Here we look at 8 crystals that contain iridium. Their net spin moments per atom, as listed below, are results of calculations with TPSS, performed in VASP 6.6.1. These calculations start from crystal structures that had been relaxed with PBEsol. The column of mean atomic masses requires no calculation of this kind, since it is determined by the formula alone.

| crystal | structure | net moment per atom (μB) | mean atomic mass (u) |
|---|---|---|---|
| CoIr3 | Cmmm | 0.00 | 159 |
| Al4CoCu2Ir | P4mm | 0.08 | 61 |
| CoIr | R-3m | 0.76 | 126 |
| V3IrO8 | C2/m | 0.15 | 39 |
| Ir2WMoO8 | P-1 | 0.11 | 66 |
| Sr3LiIrO6 | R-3c | 0.18 | 51 |
| Fe2Ni2Pt3Ir | Pmmm | 1.22 | 126 |
| MnFeNi3Ir3 | P-4m2 | 0.80 | 108 |

The net spin moment per atom ranges from 0.00 μB for CoIr3 to 1.22 μB for Fe2Ni2Pt3Ir. The mean atomic mass does not follow the net spin moment per atom in any clear way here. It is useful to divide the table into two groups. For the 3 crystals that contain oxygen, the mean net spin moment per atom is 0.15 μB. For the other crystals it is 0.57 μB.